Calculated band gaps of crystals that contain aluminium

Below are 17 crystals that contain aluminium. Their band gaps come from calculations with PBE+D3(BJ) in PySCF 2.15.1. The relaxation of the structures was done beforehand, with PBEsol. We did not calculate the mean atomic mass. It comes directly from the formula of each crystal.

| crystal | mean atomic mass (u) | band gap (eV) |
|---|---|---|
| AlBN2 (P-4m2) | 16.5 | 3.058 |
| AlN (rock salt) | 20.5 | 4.521 |
| GaAl3N4 (Pm-3m) | 25.8 | 1.768 |
| Al2BP3 (C222) | 26.3 | 1.044 |
| Al3BP4 (P-43m) | 27.0 | 1.053 |
| AlP (zinc blende) | 29.0 | 1.631 |
| GaAlN2 (P4/mmm) | 31.2 | 1.035 |
| Al3AsP2 (P3m1) | 36.3 | 1.391 |
| Ga3AlN4 (Pm-3m) | 36.5 | 0.817 |
| GaAlP2 (P-4m2) | 39.7 | 1.624 |
| Al2GaAs2P (P3m1) | 50.8 | 1.348 |
| Al4SbAs2P (R3m) | 51.3 | 0.490 |
| GaAl3As4 (P-4m2) | 56.3 | 1.488 |
| GaAlAs2 (P-4m2) | 61.6 | 1.070 |
| Al3GaSb4 (P-4m2) | 79.7 | 0.841 |
| InAlSb2 (R3m) | 96.3 | 0.505 |
| LaAlTe3 (I-4m2) | 109.7 | 0.000 |

The largest band gap belongs to AlN, with 4.521 eV. The smallest band gap belongs to LaAlTe3, with 0.000 eV. The band gap and the mean atomic mass tend to move in opposite directions. A crystal with a larger band gap usually has a lower mean atomic mass. Compare GaAlP2 with Al2BP3. The band gap is larger for GaAlP2 (1.624 eV) than for Al2BP3 (1.044 eV). But the mean atomic mass of GaAlP2 (39.7 u) is higher than that of Al2BP3 (26.3 u). One more exception is GaAl3As4 compared with GaAlN2. Its band gap is larger, 1.488 eV against 1.035 eV. Its mean atomic mass is higher, 56.3 u against 31.2 u. 5 crystals in the table contain nitrogen. Their mean band gap is 2.240 eV. The other crystals have a mean band gap of 1.040 eV.